### Computed elastic constant C12 and volume per atom for a set of crystals of four elements

For each of 17 crystals of four elements, the table gives the elastic constant C12 and volume per atom as calculated with PET-MAD-S 1.6 in UPET 0.3.1.

<table>
<tr><th>crystal</th><th>structure</th><th>C12 (GPa)</th><th>volume per atom (Å³)</th></tr>
<tr><td>Cs2CdPbCl6</td><td>Fm-3m</td><td>15.88</td><td>32.564</td></tr>
<tr><td>Al2GaIn2Sb5</td><td>R3m</td><td>30.11</td><td>31.529</td></tr>
<tr><td>In4Sb2AsP</td><td>R3m</td><td>33.75</td><td>30.846</td></tr>
<tr><td>CdHgTeS</td><td>R3m</td><td>35.49</td><td>30.322</td></tr>
<tr><td>Cd4TeSe2S</td><td>P3m1</td><td>37.81</td><td>29.393</td></tr>
<tr><td>Zn5HgTe5S</td><td>P3m1</td><td>34.50</td><td>28.076</td></tr>
<tr><td>ScAl2BSb4</td><td>P3m1</td><td>22.60</td><td>27.879</td></tr>
<tr><td>Zn6CdTe4Se3</td><td>R3m</td><td>32.32</td><td>26.817</td></tr>
<tr><td>LiScSeS</td><td>P-6m2</td><td>63.41</td><td>22.163</td></tr>
<tr><td>CuPdSnSb</td><td>P3m1</td><td>76.95</td><td>19.696</td></tr>
<tr><td>GaAg2BS4</td><td>I-4</td><td>62.86</td><td>18.826</td></tr>
<tr><td>Ga3AsPN</td><td>P3m1</td><td>62.89</td><td>17.953</td></tr>
<tr><td>LaYNi2S6</td><td>P4/mmm</td><td>278.45</td><td>17.885</td></tr>
<tr><td>MgZr4GeC2</td><td>P-6m2</td><td>49.66</td><td>17.842</td></tr>
<tr><td>HfMoSiC</td><td>R3m</td><td>117.26</td><td>14.088</td></tr>
<tr><td>HfBN2Cl</td><td>I-4m2</td><td>156.04</td><td>13.564</td></tr>
<tr><td>ZrTaCN</td><td>P4/mmm</td><td>204.54</td><td>11.681</td></tr>
</table>

Crystals with a larger volume per atom tend to have a lower elastic constant C12. A deviation: CuPdSnSb has volume per atom 19.696 Å³ and elastic constant C12 76.95 GPa, while MgZr4GeC2 has volume per atom 17.842 Å³ and elastic constant C12 49.66 GPa. Although the volume per atom of CuPdSnSb is larger, its elastic constant C12 is higher.

The volume per atom of LaYNi2S6, 17.885 Å³, is close to that of MgZr4GeC2, 17.842 Å³. Their elastic constant C12 differs markedly, 278.45 GPa against 49.66 GPa. Extremes of volume per atom: maximum 32.564 Å³ (Cs2CdPbCl6), minimum 11.681 Å³ (ZrTaCN).